### Calculated values of distance to the site's neighbours, density of states near the Fermi level and change in volume per atom, point defects in crystals that contain carbon

The following 15 point defects in crystals that contain carbon were calculated with PBEsol in CP2K. The table gives their distance to the site's neighbours, density of states near the Fermi level and change in volume per atom.

```
crystal    crystal structure                                             defect  mean distance to neighbours (Å)  DOS within 0.4 eV of the Fermi level (states/eV per atom)  change in volume (%)
Ti3InC                 Pm-3m                                             25% Mg                           2.9828                                                      0.670                  0.23
Ta2Nb2CN3                 Cm                                             25% Bi                           2.4349                                                      0.341                  6.66
ZrHf2C2N                P3m1   25% Sn, +2.4% biaxial strain in the (0001) plane                           2.4278                                                      0.220                  1.14
Ta3CN2                  Amm2                                           8.33% Bi                           2.4114                                                      0.286                  2.80
Ti4C3                   C2/m  6.25% Pb, +3% biaxial strain in the (10-10) plane                           2.3248                                                      0.528                  2.76
Si5C                   P-6m2                          P-doped, cell of 36 atoms                           2.2697                                                      0.178                 −0.29
HfTa2C3                 P2/m                                             25% Nb                           2.2637                                                      0.281                  0.44
TaMoC2                 P-6m2                                             25% Nb                           2.2599                                                      0.500                  0.10
TaC                rock salt                         Sc-doped, cell of 54 atoms                           2.2460                                                      0.291                  0.23
Si5GeC4                I-4m2                                            12.5% P                           2.2416                                                      0.186                  7.87
Ta3AlC2             P6_3/mmc                                           16.7% Zr                           2.2414                                                      0.300                  3.23
Ta3NbC2                 P2/m                                              25% B                           2.2142                                                      0.458                  1.27
Nb2AsC              P6_3/mmc                                            12.5% N                           2.2083                                                      0.373                 −0.18
VWC2                    Pmm2                                              25% B                           2.1713                                                      0.786                  2.52
TaSiC2                  P3m1                                              25% V                           1.9461                                                      0.277                 −2.85
```

In this set, the change in volume per atom does not follow the distance to the site's neighbours in any clear way. With distance to the site's neighbours values of 2.4349 Å and 2.4278 Å, Ta2Nb2CN3 with 25% Bi and ZrHf2C2N with 25% Sn are close in distance to the site's neighbours. Their change in volume per atom values, 6.66 % and 1.14 %, are not.